Mean nearest-neighbour distance, surface energy, ionisation energy and electron affinity in films that contain germanium

Below are 6 films that contain germanium. For each, the table gives mean nearest-neighbour distance, surface energy, ionisation energy and electron affinity, calculated with PBE in GPAW 26.7.0.

| crystal | crystal structure | film | mean nearest-neighbour distance (Å) | surface energy (J/m²) | ionisation energy (eV) | electron affinity (eV) |
|---|---|---|---|---|---|---|
| GeO2(001) | P4_32_12 | 9.1 Å | 1.751 | 1.4 | 8.08 | 6.143 |
| Si2GeC(010) | Cm | 8.6 Å | 2.005 | 0.9 | 4.88 | 4.782 |
| GeSe2(010) | Fdd2 | 22.1 Å | 2.399 | 0.2 | 5.73 | 4.676 |
| CdGeAs2(110) | I-42d | 8.6 Å | 2.495 | 0.5 | 4.97 | 4.369 |
| Ge3C(11-20) | P6_3mc | 9.1 Å | 2.109 | 0.5 | 4.34 | 4.127 |
| GeTe(11-20) | R3m | 16.9 Å | 2.802 | 0.3 | 4.76 | 4.098 |

Of all the crystals here, GeO2(001) has the highest surface energy. Its value is 1.4 J/m². The lowest surface energy is that of GeSe2(010), 0.2 J/m². As a rule, a higher surface energy goes with a smaller mean nearest-neighbour distance. Some crystals may not follow it. Take CdGeAs2(110) and GeSe2(010). CdGeAs2(110) has the higher surface energy, 0.5 J/m² against 0.2 J/m². But its mean nearest-neighbour distance is larger, 2.495 Å against 2.399 Å.